The maximum atomic spin moment and maximum gap near the Fermi level of point defects in crystals that contain nitrogen

Calculated values of the maximum atomic spin moment and maximum gap near the Fermi level are given below for 6 point defects in crystals that contain nitrogen. They were obtained with r2SCANh, using the unnamed code. The geometries had been obtained in advance by relaxation with r2SCAN.

```
crystal	crystal structure	defect	max. spin moment of an atom (μB)	max. gap near the Fermi level (eV)
CuPN2	I-42d	Fe-doped, cell of 32 atoms	3.592	1.4
Al3GaIn2N6	P3m1	Si-doped, cell of 36 atoms	0.233	0.9
KMgScN2	P-4m2	Mg vacancy, cell of 39 atoms	0.333	1.5
AlIn3N4	P3m1	N vacancy (site 3 of 4), cell of 31 atoms	0.030	1.3
ZnSiN2	I-42d	Li-doped, cell of 32 atoms	0.162	4.0
NaCNO	R3m	Na vacancy, cell of 51 atoms	0.045	5.5
```

The largest maximum gap near the Fermi level in the table is found for the Na vacancy in NaCNO (5.5 eV), and the smallest maximum gap near the Fermi level for Si-doped Al3GaIn2N6 (0.9 eV). When the entries are compared, no systematic connection is found between the maximum gap near the Fermi level and the maximum atomic spin moment.